**Table of minimum direct gap, electron affinity, ionisation energy and surface energy relative to the bulk and H2 for films that contain germanium**

Below are the minimum direct gap, electron affinity, ionisation energy and surface energy relative to the bulk and H2 of 6 films that contain germanium. All values come from calculations with r2SCAN in GPAW 26.7.0.

| crystal | crystal structure | film | minimum direct gap (eV) | electron affinity (eV) | ionisation energy (eV) | surface energy against bulk and H2 (J/m²) |
|---|---|---|---|---|---|---|
| SiGe3(11-20) | R3m | 4.0 Å, H-capped | 2.39 | 2.724 | 5.1 | 0.287 |
| GeSn(10-10) | wurtzite | 3.7 Å, H-capped | 1.59 | 3.380 | 5.0 | 0.349 |
| Ge3Sn(11-20) | P3m1 | 8.3 Å, H-capped | 1.51 | 3.376 | 4.8 | 0.335 |
| SiGe2(001) | C2/c | 9.7 Å, H-capped | 1.23 | 3.481 | 4.7 | 0.235 |
| SiGe4(100) | C2/m | 11.5 Å, H-capped | 1.43 | 3.422 | 4.7 | 0.495 |
| SiGe(10-10) | P6_3mc | 13.6 Å, H-capped | 0.86 | 3.644 | 4.5 | 0.226 |

With 2.39 eV, the minimum direct gap of SiGe3(11-20) is the largest in the table. The minimum direct gap of SiGe(10-10), 0.86 eV, is the smallest. There is a general trend in the table. When the minimum direct gap is larger, the ionisation energy is in most cases higher as well.